### Crystals that contain oxygen compared by band gaps

This table brings together 8 crystals that contain oxygen and their band gaps. The numbers come from r2SCAN+D4 calculations run in VASP. The structures used here come from an earlier relaxation with r2SCAN. Keep in mind that the mean atomic mass column is taken from the formula, not from the calculations.

```
crystal            mean atomic mass (u)  band gap (eV)
NaHO (P2_1/m)                     13.33           3.69
MgZnCd2O4 (Amm2)                  47.31           0.84
Au2O3 (Fdd2)                      88.39           1.22
SiCO4 (P2_1)                      17.35           7.29
LiInSi2O6 (C2/c)                  27.39           4.56
ZnCd5O6 (P-3m1)                   60.29           0.16
LaCuO3 (R-3c)                     50.09           0.00
SrCaC2O6 (Pmc2_1)                 24.77           5.47
```

If you sort the crystals by band gap, the mean atomic mass generally falls as you go, if not at every single step. Not all crystals follow this pattern. The band gap is larger for Au2O3 (1.22 eV) than for LaCuO3 (0.00 eV), whereas the mean atomic mass of Au2O3 (88.39 u) is higher than that of LaCuO3 (50.09 u). SrCaC2O6 and NaHO also go against the trend: SrCaC2O6 has the larger band gap (5.47 eV against 3.69 eV), yet its mean atomic mass of 24.77 u is higher than the 13.33 u of NaHO. Looking down the band gap column, the largest value belongs to SiCO4 (7.29 eV) and the smallest to LaCuO3 (0.00 eV).